I computed the maximum atomic spin moment and change in volume per atom of 15 point defects in crystals that contain oxygen at the r2SCAN+rVV10 level with the unnamed code, and the table below summarizes the values.

| crystal | crystal structure | defect | max. spin moment of an atom (μB) | change in volume (%) |
|---|---|---|---|---|
| LiO | P6_3/mmc | Co-doped, cell of 72 atoms | 1.91 | 0.26 |
| CoPtO2 | R-3m | 25% Ni | 1.32 | 0.96 |
| Y2Si2O7 | C2/m | V-doped, cell of 33 atoms | 0.77 | 1.73 |
| InGaZnO4 | R3m | Ag-doped, cell of 28 atoms | 0.76 | -0.16 |
| CuSiO3 | Pmma | Ag-doped, cell of 40 atoms | 0.72 | 1.77 |
| SrTiO3 | cubic perovskite | Ir-doped, cell of 40 atoms | 0.52 | 0.27 |
| PdN2O6 | P2_1/c | Ge-doped, cell of 36 atoms | 0.47 | 4.31 |
| PbO | Pbcm | Ag-doped, cell of 32 atoms | 0.34 | -0.49 |
| GaCuO2 | Pna2_1 | Pb-doped, cell of 32 atoms | 0.34 | 3.76 |
| TiZnO3 | R3c | As-doped, cell of 40 atoms | 0.33 | 4.97 |
| TaInO4 | P2/c | Ge-doped, cell of 24 atoms | 0.25 | -1.42 |
| AlCuO2 | P6_3/mmc | Pt-doped, cell of 32 atoms | 0.22 | 0.59 |
| MgGa2O4 | Imma | Zn-doped, cell of 56 atoms | 0.15 | 0.51 |
| WO3 | P4/nmm | As-doped, cell of 32 atoms | 0.12 | -2.41 |
| Y2O3 | Ia-3 | Ba-doped, cell of 40 atoms | 0.09 | 2.52 |

In this table I see no clear relation between the maximum atomic spin moment and the change in volume per atom. The change in volume per atom ranges from -2.41 % for As-doped WO3 to 4.97 % for As-doped TiZnO3.